### Crystals of three elements, calculated minimum direct gap, elastic constant C13 and minimum optical phonon frequency

Listed: 8 crystals of three elements, with their minimum direct gap, elastic constant C13 and minimum optical phonon frequency from PBE+D3(BJ) calculations in VASP.

| crystal | structure | minimum direct gap (eV) | C13 (GPa) | min. optical phonon at Γ (cm⁻¹) |
|---|---|---|---|---|
| K3HI2 | P4/mmm | 3.6 | 0.36 | -84 |
| ScGaO3 | P3m1 | 1.7 | 45.83 | 97 |
| Sr2I3Br | P3m1 | 4.0 | 8.84 | 20 |
| MoSeS | R3m | 1.7 | 17.25 | 206 |
| CrMoS4 | P-6m2 | 0.7 | 10.87 | 39 |
| Au2WS4 | P-42m | 0.9 | 8.53 | 36 |
| CdPbI4 | P3m1 | 2.2 | 8.59 | 14 |
| Na3HI2 | P4/mmm | 3.9 | 1.32 | -142 |

The minimum optical phonon frequency tends to be higher where the elastic constant C13 is higher. ScGaO3 and MoSeS go against this. ScGaO3 has the higher elastic constant C13 (45.83 GPa against 17.25 GPa), yet its minimum optical phonon frequency is lower: 97 cm⁻¹ against 206 cm⁻¹. The phonon table uses negative numbers to denote imaginary frequencies. An imaginary frequency means the structure is unstable in the form considered.